Comparing Fermi velocity, mean nearest-neighbour distance and density across crystals of space group C2/m

The Fermi velocity, mean nearest-neighbour distance and density shown below were not measured but calculated, with PBEsol in VASP, for 15 crystals of space group C2/m. One column needs no calculation at all: the mean atomic mass comes straight from the formula of each crystal.

| crystal | mean Fermi velocity (×10⁵ m/s) | mean nearest-neighbour distance (Å) | density (g/cm³) | mean atomic mass (u) |
|---|---|---|---|---|
| Al3Ni | 6.65 | 2.5642 | 4.163 | 35 |
| NbAl | 3.64 | 2.7762 | 5.989 | 60 |
| Te | 7.61 | 3.1441 | 6.793 | 128 |
| TiMo | 3.55 | 2.5834 | 7.595 | 72 |
| MnCoNi2 | 2.40 | 2.4342 | 8.948 | 58 |
| FeCo2Ni | 2.60 | 2.3949 | 9.022 | 58 |
| GaPb | 11.20 | 2.9630 | 9.546 | 138 |
| FeCo2Pd | 2.75 | 2.4945 | 9.679 | 70 |
| CuAg | 9.92 | 2.5683 | 10.133 | 86 |
| TaAl | 4.05 | 2.7892 | 10.398 | 104 |
| CoRh | 2.73 | 2.5056 | 11.160 | 81 |
| FeCo2Pt | 2.56 | 2.5076 | 12.505 | 92 |
| FeAu3 | 4.01 | 2.7424 | 16.954 | 162 |
| Au | 12.57 | 2.8224 | 19.242 | 197 |
| RhIr3 | 5.66 | 2.6905 | 20.254 | 170 |

Reading down the column, we find that the Fermi velocity is highest for Au, at 12.57 ×10⁵ m/s, and lowest for MnCoNi2, at 2.40 ×10⁵ m/s. There is a clear trend between the Fermi velocity and the mean nearest-neighbour distance. On the whole, the crystals with a higher Fermi velocity also show a larger mean nearest-neighbour distance. The comparison of Al3Ni with NbAl goes against the trend. Although Al3Ni has the higher Fermi velocity of the two, 6.65 ×10⁵ m/s rather than 3.64 ×10⁵ m/s, its mean nearest-neighbour distance is smaller: 2.5642 Å against 2.7762 Å. The series FeCo2Ni 2.60 ×10⁵ m/s, FeCo2Pd 2.75 ×10⁵ m/s, FeCo2Pt 2.56 ×10⁵ m/s replaces one element by the next one down its group, but the Fermi velocity does not change in one direction throughout.